The table below lists the defect formation energy and outward shift of the neighbours of 16 silicon vacancies in crystals that contain silicon, all calculated with PBE in CP2K.

```
crystal,crystal structure,defect,defect formation energy (eV),mean outward shift of neighbours (Å)
SiGe2,C2/m,"Si vacancy (next to 2 Ge and 2 Si), cell of 35 atoms",2.32,-0.532
Si4Ge7Sn,P3m1,"Si vacancy (site 3 of 4), cell of 47 atoms",1.79,-0.500
Si3Ge7,R3m,"Si vacancy (site 3 of 3), cell of 29 atoms",2.51,-0.304
Si3Ge,P3m1,"Si vacancy (next to 3 Ge and 1 Si), −1.5% biaxial strain in the (0001) plane, cell of 35 atoms",2.23,-0.235
Si2GeSn,P-4m2,"Si vacancy, +2.4% biaxial strain in the (001) plane, cell of 31 atoms",1.72,-0.209
SiGe3,P-4m2,"Si vacancy, cell of 31 atoms",2.59,-0.203
Si2Ge3Sn,P3m1,"Si vacancy (site 2 of 2), cell of 23 atoms",1.95,-0.171
Si7Ge,P-43m,"Si vacancy (next to 1 Ge and 3 Si), cell of 31 atoms",3.49,-0.119
Si,diamond,"Si vacancy, cell of 31 atoms",3.82,-0.114
Si3Ge5,P3m1,"Si vacancy (site 3 of 3), cell of 31 atoms",2.06,-0.112
TiTa2Si4Ge2,C2,"Si vacancy (next to 2 Ge, 7 Si, 2 Ta and 3 Ti), cell of 26 atoms",2.31,-0.026
ZrHfSi2O8,I-4m2,"Si vacancy (site 2 of 2), cell of 35 atoms",14.44,0.081
Si3N4,I-43d,"Si vacancy, cell of 27 atoms",9.78,0.128
Si13Ge3,Cm,"Si vacancy (site 9 of 13), cell of 31 atoms",2.90,0.203
Si2GeN4,Imma,"Si vacancy (6-fold site), cell of 27 atoms",8.07,0.376
Ge2SiN4,Imma,"Si vacancy, cell of 27 atoms",8.37,0.414
```

As a broad tendency, the crystals with the larger outward shift of the neighbours are also those with the higher defect formation energy, but the tendency admits exceptions. The tendency does not hold for the Si vacancy in Si2GeSn and the Si vacancy in SiGe2. Here the crystal with the larger outward shift of the neighbours, the Si vacancy in Si2GeSn (-0.209 Å against -0.532 Å), has the lower defect formation energy: 1.72 eV against 2.32 eV. The defect formation energy spans a range from 1.72 eV for the Si vacancy in Si2GeSn up to 14.44 eV for the Si vacancy in ZrHfSi2O8. If we separate the 13 crystals that contain germanium from the rest, the mean defect formation energy is 3.25 eV in the first group and 9.35 eV in the second.

All defects considered here are neutral. Their energies refer to exchange of atoms with the pure elements.